## Change in volume per atom and distance to the site's neighbours for a set of point defects in crystals that contain silicon

Calculations with PBE in VASP gave the change in volume per atom and distance to the site's neighbours of 14 point defects in crystals that contain silicon, which are collected in this table.

| crystal | crystal structure | defect | change in volume (%) | mean distance to neighbours (Å) |
|---|---|---|---|---|
| Si7Sn | P-4m2 | P-doped, cell of 32 atoms | -0.8 | 2.367 |
| SiGe5Sn2 | P3m1 | 5% Ga | -0.3 | 2.548 |
| NiRuSi2 | Pmn2_1 | 6.25% Al | 0.5 | 2.523 |
| Si5SnC6 | P3m1 | Ga-doped, cell of 36 atoms | 1.0 | 2.052 |
| SiGeO4 | P-42_1m | Ga-doped, cell of 24 atoms | 1.1 | 1.959 |
| PdPtSi2 | Pmc2_1 | 6.25% Sn, +2.4% biaxial strain in the (010) plane | 1.2 | 2.785 |
| Al2Ga2SiO8 | C2/m | Ge-doped, cell of 26 atoms | 1.5 | 1.905 |
| SiC | P6_3mc | In-doped, cell of 48 atoms | 2.1 | 2.133 |
| Si5GeN8 | R-3m | Ga-doped, cell of 28 atoms | 2.1 | 2.018 |
| TiSi | Pnma | Bi-doped, cell of 32 atoms | 3.1 | 2.760 |
| TiSiO4 | C2 | 25% N, +0.5% biaxial strain in the (110) plane | 3.3 | 1.783 |
| Mg4SiGeO8 | Ima2 | Ag-doped, cell of 28 atoms | 3.5 | 2.253 |
| CoNi4Si10 | Immm | 10% In | 5.1 | 2.686 |
| Si3Ge3N8 | Imm2 | In-doped, cell of 28 atoms | 5.1 | 2.082 |

- No crystal in the table had a distance to the site's neighbours above that of PdPtSi2 with 6.25% Sn, which was 2.785 Å, or below that of TiSiO4 with 25% N, which was 1.783 Å.
- The distance to the site's neighbours and the change in volume per atom appeared unrelated across the table.
- The distance to the site's neighbours of Ga-doped Si5SnC6, 2.052 Å, was close to that of In-doped Si3Ge3N8, 2.082 Å. Their changes in volume per atom differed clearly, however: 1.0 % against 5.1 %.
- Of the crystals in the table, 4 contain oxygen. Their distance to the site's neighbours averaged 1.975 Å, whereas the others averaged 2.395 Å.